The following table gives the formation energy and mean nearest-neighbour distance for 11 crystals that contain copper. These values come from PBEsol calculations carried out in the unnamed code. The column of mean atomic mass is determined by the formula, not by the calculations.

```json
[
  {"crystal": "ZnCu5O6", "structure": "Amm2", "formation energy (eV/atom)": -0.605, "mean nearest-neighbour distance (Å)": 1.954, "mean atomic mass (u)": 39.9},
  {"crystal": "ZnCu3O4", "structure": "Pmmm", "formation energy (eV/atom)": -0.657, "mean nearest-neighbour distance (Å)": 2.077, "mean atomic mass (u)": 40.0},
  {"crystal": "Cu6I3BrF2", "structure": "P31m", "formation energy (eV/atom)": -0.356, "mean nearest-neighbour distance (Å)": 2.265, "mean atomic mass (u)": 73.3},
  {"crystal": "ScGaCu2Se4", "structure": "I-4", "formation energy (eV/atom)": -0.685, "mean nearest-neighbour distance (Å)": 2.420, "mean atomic mass (u)": 69.7},
  {"crystal": "AlCu2", "structure": "P4/nmm", "formation energy (eV/atom)": -0.061, "mean nearest-neighbour distance (Å)": 2.458, "mean atomic mass (u)": 51.4},
  {"crystal": "AlCu6Si", "structure": "Pmm2", "formation energy (eV/atom)": -0.161, "mean nearest-neighbour distance (Å)": 2.520, "mean atomic mass (u)": 54.5},
  {"crystal": "AlCu", "structure": "P3m1", "formation energy (eV/atom)": -0.027, "mean nearest-neighbour distance (Å)": 2.532, "mean atomic mass (u)": 45.3},
  {"crystal": "Al6Cu5Rh", "structure": "Pmmm", "formation energy (eV/atom)": -0.356, "mean nearest-neighbour distance (Å)": 2.554, "mean atomic mass (u)": 48.5},
  {"crystal": "Cu4PdSn", "structure": "F-43m", "formation energy (eV/atom)": -0.087, "mean nearest-neighbour distance (Å)": 2.559, "mean atomic mass (u)": 79.9},
  {"crystal": "In2CuPd3Sn2", "structure": "Pmm2", "formation energy (eV/atom)": -0.231, "mean nearest-neighbour distance (Å)": 2.733, "mean atomic mass (u)": 106.2},
  {"crystal": "CuSn3", "structure": "P4/mmm", "formation energy (eV/atom)": 0.064, "mean nearest-neighbour distance (Å)": 2.942, "mean atomic mass (u)": 104.9}
]
```

Where the mean nearest-neighbour distance is larger, the formation energy is usually higher too. Al6Cu5Rh departs from this trend. Its mean nearest-neighbour distance is larger than that of AlCu2 (2.554 Å against 2.458 Å), yet its formation energy is lower (−0.356 eV/atom against −0.061 eV/atom). Values of the formation energy lie between −0.685 eV/atom, for ScGaCu2Se4, and 0.064 eV/atom, for CuSn3.